Density of states near the Fermi level and work function of films with (10-10) faces from calculation

We calculate the density of states near the Fermi level and work function of 6 films with (10-10) faces with optB88-vdW, using CP2K 2026.2, and collect the results in the table below. The structures come from an earlier relaxation with r2SCAN, not with the method used here.

| crystal | crystal structure | film | DOS within 0.2 eV of the Fermi level (states/eV per atom) | work function (eV) |
|---|---|---|---|---|
| Pd6Si2Ge(10-10) | P-62m | 5.7 Å | 0.31 | 4.80 |
| IrRu(10-10) | P-3m1 | 4.7 Å | 1.11 | 5.54 |
| AgPtBi2(10-10) | P-3m1 | 11.5 Å | 0.44 | 4.22 |
| HfReSi(10-10) | P-62m | 12.0 Å | 0.48 | 4.53 |
| TiPdGe(10-10) | P-62m | 7.6 Å | 0.81 | 4.38 |
| HfGaNi(10-10) | P-62m | 5.9 Å | 1.05 | 4.23 |

The work function and the density of states near the Fermi level show no clear relation in this table. A similar work function does not guarantee a similar density of states near the Fermi level: AgPtBi2(10-10) and HfGaNi(10-10) have 4.22 eV and 4.23 eV, but 0.44 states/eV per atom and 1.05 states/eV per atom. Of all entries, IrRu(10-10) shows the largest work function (5.54 eV) and AgPtBi2(10-10) the smallest (4.22 eV).